Runs in MACE with MACE-MPA-0 gave the surface energy and mean nearest-neighbour distance of the 11 films that contain molybdenum listed in the table.

```
crystal        crystal structure    film  surface energy (J/m²)  mean nearest-neighbour distance (Å)
BaMoO4(001)               I4_1/a   9.5 Å                  0.394                                 1.97
MoAs2(100)                I4/mmm   6.7 Å                  0.748                                 2.61
MoN(10-10)             NiAs type   7.5 Å                  0.889                                 2.11
MoP2(100)                   C2/m   3.7 Å                  1.411                                 2.46
MoSiGe(010)                 Cmmm   8.1 Å                  1.716                                 2.60
TaMoN(100)                P4/nmm   7.7 Å                  2.661                                 2.10
Nb2Mo3(100)                 C2/m   6.5 Å                  2.944                                 2.61
Nb2W3Mo2(100)               C2/m   9.9 Å                  2.945                                 2.71
W3Mo4(110)                  C2/m  12.9 Å                  3.177                                 2.69
WMo2(100)                   Fmmm   6.3 Å                  3.461                                 2.64
W6Mo(11-20)                  R-3  11.9 Å                  3.534                                 2.68
```

The mean nearest-neighbour distance was largest for Nb2W3Mo2(100) (2.71 Å) and smallest for BaMoO4(001) (1.97 Å). Crystals with a higher surface energy mostly had a larger mean nearest-neighbour distance as well.

One case ran the other way: TaMoN(100), with the higher surface energy (2.661 J/m² against 0.748 J/m² for MoAs2(100)), had a mean nearest-neighbour distance of 2.10 Å, smaller than the 2.61 Å of MoAs2(100). WMo2(100) and Nb2W3Mo2(100) also went against the trend. WMo2(100) had the higher surface energy of the two (3.461 J/m² against 2.945 J/m²), but its mean nearest-neighbour distance was smaller, at 2.64 Å against 2.71 Å for Nb2W3Mo2(100).